### Band gap and effective hole mass across crystals that contain hafnium

We calculated band gap and effective hole mass for 9 crystals that contain hafnium with PBE+D3(BJ), using GPAW. The table gives the results. Unlike the other columns, the mean atomic mass comes from the formula alone.

| crystal | structure | band gap (eV) | mean atomic mass (u) | hole mass (mₑ) |
|---|---|---|---|---|
| HfZnAl2O6 | P-3m1 | 1.116 | 39 | 1.67 |
| HfTiI8 | P2 | 1.005 | 124 | 0.57 |
| ZrHf2S6 | C2/m | 0.758 | 71 | 0.64 |
| Hf2SnS6 | C2/m | 0.680 | 74 | 0.65 |
| HfPtS4 | P2/m | 0.644 | 84 | 0.57 |
| Hf2Sn2SeS7 | P3m1 | 0.507 | 75 | 0.55 |
| Hf3SnS8 | P2/m | 0.444 | 76 | 0.64 |
| Hf4Se5S3 | Cm | 0.382 | 100 | 0.31 |
| Hf2Se3S | Cm | 0.376 | 104 | 0.31 |

A higher mean atomic mass generally goes with a smaller effective hole mass in this set. Against this tendency, HfTiI8 has a higher mean atomic mass than Hf4Se5S3 (124 u against 100 u) and still a larger effective hole mass (0.57 mₑ against 0.31 mₑ). Averaged over the 3 crystals that contain selenium, the effective hole mass is 0.39 mₑ. For the rest it is 0.79 mₑ. The band gaps here come from PBE+D3(BJ), which usually gives smaller values than measurement.